Volumes per atom in crystals of space group P6_3mc

Calculations with MACE-MPA-0 in MACE gave the volumes per atom of 15 crystals of space group P6_3mc. The table shows the results. The formula alone gives the mean atomic mass. No calculation is needed for it.

\begin{tabular}{lrr}
\hline
crystal & volume per atom (Å³) & mean atomic mass (u) \\
\hline
Li2MnCr3O8 & 10.00 & 25.2 \\
AlGa2N3 & 11.36 & 34.7 \\
ZnO & 12.42 & 40.7 \\
TiMoSiC & 12.77 & 46.0 \\
ZnS & 20.24 & 48.7 \\
SiGe & 21.77 & 50.4 \\
ZnSe & 23.78 & 72.2 \\
SiGe2Sn & 25.59 & 73.0 \\
GeSn2C & 22.20 & 80.5 \\
TaAgS2 & 19.20 & 88.2 \\
AlGa2Sb3 & 29.79 & 88.6 \\
SrSnSe3 & 29.66 & 88.6 \\
ZnTe & 29.87 & 96.5 \\
NdCuSn & 23.55 & 108.8 \\
NdAuSn & 25.39 & 153.3 \\
\hline
\end{tabular}

Crystals with a larger volume per atom mostly have a higher mean atomic mass as well. An exception is ZnSe. Its volume per atom of 23.78 Å³ is larger than the 19.20 Å³ of TaAgS2. Its mean atomic mass of 72.2 u is lower than the 88.2 u of TaAgS2. SiGe2Sn and NdCuSn are another exception. SiGe2Sn has the larger volume per atom, with 25.59 Å³ against 23.55 Å³. Yet its mean atomic mass is lower than that of NdCuSn, with 73.0 u against 108.8 u.